The table below lists the volume per atom, formation energy and band gap of 10 crystals of space group P-3m1 that contain oxygen, calculated with r2SCAN in VASP. The mean atomic mass was not a result of the calculations. It follows from the formula.

```
crystal     volume per atom (Å³)  mean atomic mass (u)  formation energy (eV/atom)  band gap (eV)
Ti3PO2                     11.54                  34.4                      -1.967           0.00
Hf2N2O                     11.73                  80.2                      -2.415           2.16
NaAg3C2O6                  12.82                  38.9                      -1.067           1.14
Sr3Sc2TiO9                 13.24                  36.3                      -3.207           0.00
Nb3SnPb2O9                 13.32                  63.7                      -2.168           0.00
Ba2SrSn3O9                 13.91                  57.5                      -2.493           1.74
Ba3Nb2SnO9                 13.96                  57.4                      -2.906           0.00
BaSr2Zr3O9                 14.50                  48.7                      -3.614           3.81
La2YScO6                   16.21                  50.8                      -3.444           2.12
Ba2MgO3                    16.87                  57.8                      -2.569           2.50
```

Of the crystals in the table, Ba2MgO3 had the largest volume per atom (16.87 Å³) and Ti3PO2 the smallest volume per atom (11.54 Å³). There was a general trend in the table for the volume per atom to be smaller when the formation energy was higher. The trend did not hold for Ba2SrSn3O9 and Sr3Sc2TiO9: Ba2SrSn3O9 had the higher formation energy (-2.493 eV/atom, against -3.207 eV/atom for Sr3Sc2TiO9), but its volume per atom, 13.91 Å³, was larger than that of Sr3Sc2TiO9, 13.24 Å³. For the 4 crystals that contain barium, the mean volume per atom came to 14.81 Å³, compared with 13.14 Å³ for the others.